**Calculated maximum gap near the Fermi level and substitution energy for point defects in crystals that contain silicon**

For 17 point defects in crystals that contain silicon, maximum gap near the Fermi level and substitution energy were computed using PBE in Quantum ESPRESSO, and the results are collected below.

```
crystal     crystal structure                                                               defect  max. gap near the Fermi level (eV)  substitution energy (eV)
Si2SnO6                    C2                                           Al-doped, cell of 36 atoms                               3.208                      -2.0
Zn2SiSnO6                  R3                                           Al-doped, cell of 40 atoms                               2.037                      -1.8
Si2GeN4                    Cc                                           Al-doped, cell of 28 atoms                               3.404                      -1.4
SiGeO4                 P2_1/c                                           Cr-doped, cell of 48 atoms                               1.093                      -0.6
ZrSiO4                  I-4m2  Ti-doped, −3.6% biaxial strain in the (001) plane, cell of 30 atoms                               2.535                       0.2
Si5Ge3                     Cm                                           Ga-doped, cell of 32 atoms                               0.536                       0.4
TiSiC2                   P3m1                                           Zr-doped, cell of 32 atoms                               0.979                       0.5
Mg2SiSnN4                 I-4                                           Ga-doped, cell of 32 atoms                               2.108                       0.6
SiPbC2                  P-4m2                                           Ge-doped, cell of 32 atoms                               0.887                       1.1
SiC                      R-3m                                           Ga-doped, cell of 28 atoms                               0.235                       1.4
TiSi4C5                   R3m                                            P-doped, cell of 40 atoms                               1.198                       1.4
Mg4Si3SnN8                 C2                                           Al-doped, cell of 32 atoms                               2.655                       1.8
Sc2Si2O7                 C2/m                                           Al-doped, cell of 33 atoms                               3.941                       2.3
SiGe3N4O2                  P1                                           Se-doped, cell of 30 atoms                               2.083                       3.4
SiGe2SnO8                Cmm2                                           Bi-doped, cell of 24 atoms                               0.694                       3.6
Si3GeO8                  P2/m                                           Ga-doped, cell of 48 atoms                               3.386                       4.1
Si3N4                   Fd-3m                                           Bi-doped, cell of 28 atoms                               0.456                       9.5
```

Between Ga-doped SiC (0.235 eV) and Al-doped Sc2Si2O7 (3.941 eV) lies the whole spread of maximum gap near the Fermi level in this table. Plotted against each other, substitution energy and maximum gap near the Fermi level show no clear pattern for these crystals. Mean maximum gap near the Fermi level: 0.825 eV for the 4 crystals that contain carbon, 2.164 eV for all others.

Neutral defects only. Atoms are exchanged with the pure elements in computing the energies.